Below are the maximum atomic spin moment and degree of spin polarisation near the Fermi level of 10 crystals of three elements, as calculated using optB86b-vdW in VASP 6.6.1. The crystal structures were relaxed beforehand with PBE.

| crystal | structure | max. spin moment of an atom (μB) | degree of spin polarisation (%) |
|---|---|---|---|
| MgFeO2 | R-3m | 3.55 | 100.00 |
| Co4Cu3Ag | I4/mmm | 1.70 | 72.03 |
| FeCoNi2 | Pmm2 | 2.77 | 59.28 |
| Co4NiRh2 | Imm2 | 1.74 | 31.93 |
| FeBC | P6_3mc | 2.46 | 27.10 |
| Al2CoIr | P4/mmm | 0.28 | 19.29 |
| CoNi3B2 | Fmm2 | 0.60 | 15.29 |
| Al2CoNi | P4/mmm | 0.50 | 12.95 |
| NbMnP2 | P-3m1 | 1.99 | 11.21 |
| Ni2CuIr | Pmmm | 0.10 | 2.85 |

At the top of the range for degree of spin polarisation near the Fermi level is MgFeO2, with 100.00 %. At the bottom is Ni2CuIr, with 2.85 %. On the whole, crystals with a higher degree of spin polarisation near the Fermi level also have a larger maximum atomic spin moment. This does not hold for every pair. Co4Cu3Ag has the higher degree of spin polarisation near the Fermi level (72.03 % against 27.10 % for FeBC), yet its maximum atomic spin moment is smaller: 1.70 μB against 2.46 μB. Another departure from the trend is seen with Al2CoIr and NbMnP2. The degree of spin polarisation near the Fermi level of Al2CoIr is higher than that of NbMnP2 (19.29 % against 11.21 %), but the maximum atomic spin moment of Al2CoIr is smaller, at 0.28 μB compared with 1.99 μB. Averaged over the 3 crystals that contain iron, the degree of spin polarisation near the Fermi level is 62.13 %. For the others the mean is 23.65 %.